What follows is a table of effective hole mass and effective electron mass for 7 crystals that contain indium, computed with PBEsol in VASP. Whether every crystal here can be made is not something these calculations show. Some are known only on paper.

```
crystal,structure,hole mass (mₑ),electron mass (mₑ)
GaInAsP,I2_12_12_1,0.08,0.03
AlInAs2,Pmc2_1,0.14,0.06
AlIn2AsP2,Imm2,0.17,0.08
Al3InAg4Se8,C2,0.27,0.10
ScGa2In3N6,Cm,0.35,0.13
Sc5GaIn2N8,Cm,0.76,0.42
AlInGeSnO6,R3,1.49,0.99
```

Of all entries, AlInGeSnO6 shows the largest effective electron mass, 0.99 mₑ, and GaInAsP the smallest, 0.03 mₑ. The ranking by effective electron mass and the ranking by effective hole mass are identical for every crystal here. For the 3 entries that contain arsenic, the mean effective electron mass comes to 0.06 mₑ. The remaining crystals average 0.41 mₑ.